### The mean nearest-neighbour distance, density and Fermi velocity of crystals of space group P6_3/mmc

The table below lists the mean nearest-neighbour distance, density and Fermi velocity of 6 crystals of space group P6_3/mmc, as calculated with r2SCAN in VASP. The mean atomic mass given in the table was not a result of the calculations but followed from the chemical formula.

| crystal | mean atomic mass (u) | mean nearest-neighbour distance (Å) | density (g/cm³) | mean Fermi velocity (×10⁵ m/s) |
|---|---|---|---|---|
| WP | 107.41 | 2.349 | 10.11 | 4.4 |
| AsTe | 101.26 | 2.872 | 5.34 | 5.8 |
| TaAs | 127.94 | 2.538 | 9.86 | 4.9 |
| TiSb | 84.81 | 2.737 | 5.26 | 2.1 |
| CoSi | 43.51 | 2.223 | 4.99 | 3.5 |
| TaGa | 125.34 | 2.555 | 9.52 | 4.1 |

No crystal in the table exceeded WP in density (10.11 g/cm³), and none fell below CoSi (4.99 g/cm³). The density and the mean atomic mass generally rose together: a higher density mostly went with a higher mean atomic mass. This tendency did not hold for WP and TaAs. Although WP had the higher density (10.11 g/cm³ against 9.86 g/cm³), its mean atomic mass of 107.41 u was lower than the 127.94 u of TaAs.